Calculated Poisson's ratio, Young's modulus and longitudinal speed of sound for crystals of two elements

12 crystals of two elements were calculated with LDA in CP2K 2026.2. The table gives their Poisson's ratio, Young's modulus and longitudinal speed of sound. Mean atomic mass needs no calculation. The formula fixes it.

\begin{tabular}{lrrrrr}
\hline
crystal & structure & Poisson's ratio & mean atomic mass (u) & Young's modulus (GPa) & longitudinal speed of sound (km/s) \\
\hline
La3Pb & Cu3Au type & 0.2874 & 156 & 61.82 & 3.096 \\
SnS2 & I-42d & 0.2586 & 61 & 34.05 & 3.206 \\
NiSe & zinc blende & 0.4468 & 69 & 36.85 & 4.512 \\
ZrZn3 & Cu3Au type & 0.3013 & 72 & 144.31 & 5.040 \\
CaSe & rock salt & 0.2200 & 60 & 95.02 & 5.197 \\
GaCo & CsCl type & 0.3452 & 64 & 202.35 & 5.772 \\
Si5Ge3 & Amm2 & 0.2689 & 45 & 111.64 & 6.341 \\
Al2Co & CdI2 type & 0.2885 & 38 & 164.36 & 6.636 \\
ZrC & rock salt & 0.2139 & 52 & 436.02 & 8.463 \\
VSi2 & P6\_422 & 0.1683 & 36 & 384.29 & 9.209 \\
ScN & rock salt & 0.1903 & 29 & 409.82 & 9.999 \\
SiC & P-6m2 & 0.1777 & 20 & 400.56 & 11.770 \\
\hline
\end{tabular}

Of all entries, NiSe reaches the highest Poisson's ratio (0.4468), while VSi2 has the lowest (0.1683). As a rule, the entries with higher Poisson's ratios also show higher mean atomic masses.

GaCo and La3Pb go against this: GaCo has the higher Poisson's ratio (0.3452 against 0.2874), yet its mean atomic mass is lower, 64 u against 156 u. Mean Poisson's ratio: 0.2050 for the 3 entries that contain silicon, 0.2836 for the rest. La3Pb: Poisson's ratio 0.2874, mean atomic mass 156 u. Al2Co: Poisson's ratio 0.2885, mean atomic mass 38 u. Close in Poisson's ratio, far apart in mean atomic mass.